## Values of net spin moment per atom outside the frozen 4f shells, formation energy and volume per atom for a set of crystals that contain erbium

Here are 13 crystals that contain erbium with their net spin moment per atom outside the frozen 4f shells, formation energy and volume per atom, calculated with PBE using VASP. The average atomic mass column needs no calculation beyond the formula itself.

```
crystal       structure  net moment per atom, without frozen 4f (μB)  mean atomic mass (u)  formation energy (eV/atom)  volume per atom (Å³)
Er2Fe3CoSi4       P-4m2                                        0.064                    67                      -0.728                  14.6
ErCoSb2            Cmcm                                        0.000                   117                      -0.440                  21.8
Er4Mn3Sn8          Pmm2                                        0.191                   119                      -0.209                  24.2
Er4NiAs          P4/mcc                                        0.000                   134                      -0.558                  24.0
Er3Al2Co6         Im-3m                                        0.391                    83                      -0.363                  15.7
ErZr4Fe5Sn5         R3m                                        0.673                    94                      -0.172                  20.8
ErMn8Si3           C2/c                                        0.349                    58                      -0.318                  12.7
PrEr3Fe14Si6     P6/mmm                                        0.302                    66                      -0.399                  14.3
Er3CrGe2           Pnma                                        0.000                   117                      -0.521                  22.1
ErCo2Ge            Pnma                                        0.278                    89                      -0.395                  15.5
Er2Al3Co       P6_3/mmc                                        0.026                    79                      -0.491                  18.4
Er3Co8Sn4        P6_3mc                                        0.477                    97                      -0.298                  16.8
ErCo4As12          Im-3                                        0.000                    77                      -0.349                  17.2
```

On the whole, the formation energy rises with the net spin moment per atom outside the frozen 4f shells in this table. Er3Al2Co6 doesn't follow this. Its net spin moment per atom outside the frozen 4f shells is larger than that of Er4Mn3Sn8 (0.391 μB against 0.191 μB), yet its formation energy, -0.363 eV/atom, is lower than the -0.209 eV/atom of Er4Mn3Sn8. Taking the 3 crystals that contain tin, the mean net spin moment per atom outside the frozen 4f shells is 0.447 μB, against 0.141 μB for the rest.